### Calculated density of states near the Fermi level and work function of films with (11-20) faces

The table below lists the density of states near the Fermi level and work function of 12 films with (11-20) faces. All values were calculated with r2SCAN in GPAW. The crystal structures used here were relaxed beforehand with PBE.

```
crystal,crystal structure,film,DOS within 0.2 eV of the Fermi level (states/eV per atom),work function (eV)
HfGa(11-20),WC type,6.2 Å,0.59,3.233
Li6Ga2InHg(11-20),–,"9 Å, Hg at the surface",0.34,3.710
TaAl(11-20),R-3m,8.8 Å,0.64,3.779
CaSi2(11-20),–,"8 Å, Ca at the surface",0.31,3.873
ZnCd(11-20),WC type,10.2 Å,0.30,3.999
LiCuPb(11-20),P6_3/mmc,7.0 Å,0.39,4.135
NbN(11-20),WC type,14.8 Å,0.33,4.152
In2SbP(11-20),R-3m,8.0 Å,0.34,4.171
CaAlSi(11-20),P-6m2,10.5 Å,0.40,4.181
MoC(11-20),–,"7 Å, C at the surface",0.43,4.255
MoN(11-20),–,"9 Å, Mo at the surface",0.56,4.337
InAgAu3(11-20),P3m1,6.9 Å,0.38,4.593
```

The density of states near the Fermi level ranges from 0.30 states/eV per atom for ZnCd(11-20) to 0.64 states/eV per atom for TaAl(11-20). The values in the table do not show any clear tendency linking the work function with the density of states near the Fermi level.